# Formation energy and Fermi velocity across crystals that contain nitrogen

The numbers below are calculated, not measured. They give formation energy and Fermi velocity for 10 crystals that contain nitrogen, from PBEsol runs in Quantum ESPRESSO 7.5. The mean atomic mass is not a result of the runs. It comes from the formula.

| crystal | formation energy (eV/atom) | mean atomic mass (u) | mean Fermi velocity (×10⁵ m/s) |
|---|---|---|---|
| ScBN2 (P4/mmm) | -0.101 | 20.95 | 4.72 |
| VN (NiAs type) | -1.304 | 32.47 | 2.81 |
| Co2NF (C2/m) | -0.354 | 37.72 | 1.98 |
| Cu2NCl (C2) | 0.159 | 44.14 | 2.25 |
| HfVCN (P3m1) | -1.028 | 63.86 | 4.38 |
| TiWN2 (R-3m) | -1.028 | 64.93 | 6.10 |
| TiPtN2 (R-3m) | -0.209 | 67.74 | 3.65 |
| ZrHfCN (P4/mmm) | -1.513 | 73.93 | 8.57 |
| HgSnN2 (R3m) | 0.582 | 86.83 | 1.95 |
| Hf2CN (R-3m) | -1.547 | 95.75 | 9.13 |

Of all these crystals, Hf2CN has the highest Fermi velocity and HgSnN2 the lowest. The values are 9.13 ×10⁵ m/s and 1.95 ×10⁵ m/s. If you sort by Fermi velocity, the formation energy mostly drops as you go. A higher Fermi velocity tends to mean a lower formation energy. Compare ScBN2 with VN. ScBN2 has a higher Fermi velocity (4.72 ×10⁵ m/s against 2.81 ×10⁵ m/s). Its formation energy, though, is higher: -0.101 eV/atom against -1.304 eV/atom. Of these crystals, 3 contain carbon. Their mean Fermi velocity is 7.36 ×10⁵ m/s, against 3.35 ×10⁵ m/s for the rest. A similar Fermi velocity doesn't mean a similar formation energy. Co2NF has 1.98 ×10⁵ m/s and HgSnN2 has 1.95 ×10⁵ m/s, yet their formation energies are -0.354 eV/atom and 0.582 eV/atom.